We calculated the density and volume per atom of 12 crystals of space group C2 that contain phosphorus with PBEsol, using the unnamed code. The table collects the results. Mean atomic mass comes straight from the formula, not from the calculations.

| crystal | density (g/cm³) | mean atomic mass (u) | volume per atom (Å³) |
|---|---|---|---|
| Nb4As3P | 7.8 | 78 | 16.7 |
| Nb4AsP3 | 7.0 | 67 | 15.9 |
| Cd2As3P | 5.6 | 80 | 23.8 |
| Zn2Sn2As3P | 5.3 | 78 | 24.3 |
| AlGa2In3Sb4P2 | 5.2 | 88 | 28.4 |
| Cd2Si2Sb3P | 5.2 | 85 | 27.2 |
| Ga3As2PO12 | 4.0 | 32 | 13.5 |
| Cu3Si2GeP6 | 4.0 | 42 | 17.6 |
| Mg2Ge2As3P | 3.9 | 56 | 23.9 |
| LiNiP2O7 | 3.6 | 22 | 9.9 |
| AlGaP2S8 | 2.6 | 35 | 21.7 |
| LiNbP3HO10 | 2.3 | 22 | 16.3 |

The density ranges from 2.3 g/cm³ for LiNbP3HO10 up to 7.8 g/cm³ for Nb4As3P. Crystals with a higher mean atomic mass mostly have a higher density too. Compare AlGa2In3Sb4P2 and Nb4As3P. The mean atomic mass of AlGa2In3Sb4P2 is higher, 88 u against 78 u, but its density is lower: 5.2 g/cm³ against 7.8 g/cm³. Heavier atoms would raise the density of AlGa2In3Sb4P2, but they are spread out more, 28.4 Å³ per atom against 16.7 Å³ for Nb4As3P. Since density is mean atomic mass over volume per atom, AlGa2In3Sb4P2 ends up the less dense crystal. The 3 crystals that contain oxygen have a mean density of 3.3 g/cm³. The others average 5.2 g/cm³.